### Crystals that contain iodine compared by density of states near the Fermi level and density

Using rev-vdW-DF2 in VASP 6.6.1, we computed the density of states near the Fermi level and density of 12 crystals that contain iodine. The table summarizes what came out. The mean atomic mass in the table is not a calculated result. It follows directly from the formula. These results do not establish that each crystal can be made. Some of them exist only as calculated structures.

| crystal | structure | DOS within 0.2 eV of the Fermi level (states/eV per atom) | mean atomic mass (u) | density (g/cm³) |
|---|---|---|---|---|
| W4PI | P4mm | 0.682 | 148.87 | 13.578 |
| PbI4 | P-43m | 0.996 | 142.96 | 5.514 |
| In2SbI | P-6m2 | 0.388 | 119.58 | 5.098 |
| CuI2 | C2/m | 0.541 | 105.78 | 5.696 |
| RuAsI | P-6m2 | 1.155 | 100.96 | 7.439 |
| SiSbI | P3m1 | 0.452 | 92.25 | 5.295 |
| GaInPI | P4mm | 0.443 | 85.60 | 5.241 |
| NbPI | P-6m2 | 0.913 | 83.59 | 5.517 |
| NbIN | P-6m2 | 0.695 | 77.94 | 6.564 |
| Co2SeI2O | Pmm2 | 1.019 | 77.77 | 6.294 |
| Mn2SeI2O | Pmm2 | 0.290 | 76.44 | 5.150 |
| Ni2SI2O | Pmm2 | 0.542 | 69.87 | 5.508 |

Of the crystals listed, RuAsI has the highest density of states near the Fermi level (1.155 states/eV per atom) and Mn2SeI2O has the lowest density of states near the Fermi level (0.290 states/eV per atom). Sorting by density and by density of states near the Fermi level gives broadly similar orders, since crystals with a higher density tend to have a higher density of states near the Fermi level. When W4PI and PbI4 are compared, the tendency is reversed: W4PI has the higher density, 13.578 g/cm³ against 5.514 g/cm³, yet its density of states near the Fermi level is lower, 0.682 states/eV per atom against 0.996 states/eV per atom. NbPI and Ni2SI2O have nearly the same density (5.517 g/cm³ and 5.508 g/cm³), but clearly different density of states near the Fermi level: 0.913 states/eV per atom against 0.542 states/eV per atom.